## Films with (11-20) faces and their calculated electron affinity, ionisation energy and band gap

The following table holds 11 films with (11-20) faces. For each of them the electron affinity, ionisation energy and band gap were calculated with PBEsol, and the program used was VASP. Before these calculations, the structures were relaxed with a different method, PBE.

| crystal | crystal structure | film | electron affinity (eV) | ionisation energy (eV) | band gap (eV) |
|---|---|---|---|---|---|
| BP(11-20) | R-3m | 9.7 Å | 5.0 | 5.31 | 0.3 |
| ZnCd2S3(11-20) | P3m1 | 8.1 Å | 4.3 | 6.05 | 1.8 |
| Al2InN3(11-20) | – | 10 Å, In at the surface | 4.2 | 5.28 | 1.1 |
| Al4C3(11-20) | R-3m | 8.4 Å | 3.9 | 4.81 | 1.0 |
| AlInP2(11-20) | R3m | 4.0 Å | 3.7 | 5.76 | 2.0 |
| SnPbO2(11-20) | R3m | 5.7 Å | 3.4 | 4.38 | 1.0 |
| SiGe(11-20) | wurtzite | 9.9 Å, H-capped | 3.3 | 4.60 | 1.3 |
| AlN(11-20) | wurtzite | 9.4 Å | 3.0 | 5.89 | 2.9 |
| KScTeS(11-20) | R3m | 8.1 Å | 2.9 | 4.47 | 1.6 |
| KYS2(11-20) | R-3m | 6.1 Å | 2.5 | 4.30 | 1.8 |
| Li3As(11-20) | P6/mmm | 4.5 Å | 2.3 | 3.43 | 1.1 |

The ionisation energy ranges from 3.43 eV for Li3As(11-20) up to 6.05 eV for ZnCd2S3(11-20). On the whole, the electron affinity is larger where the ionisation energy is higher, although this is a tendency and not a strict rule. AlN(11-20) and Al4C3(11-20) go against this. Although AlN(11-20) has the higher ionisation energy of the two (5.89 eV and 4.81 eV), its electron affinity of 3.0 eV is smaller than the 3.9 eV of Al4C3(11-20). Averaged over the 4 crystals that contain aluminium, the ionisation energy is 5.43 eV, compared with 4.65 eV for the remaining crystals.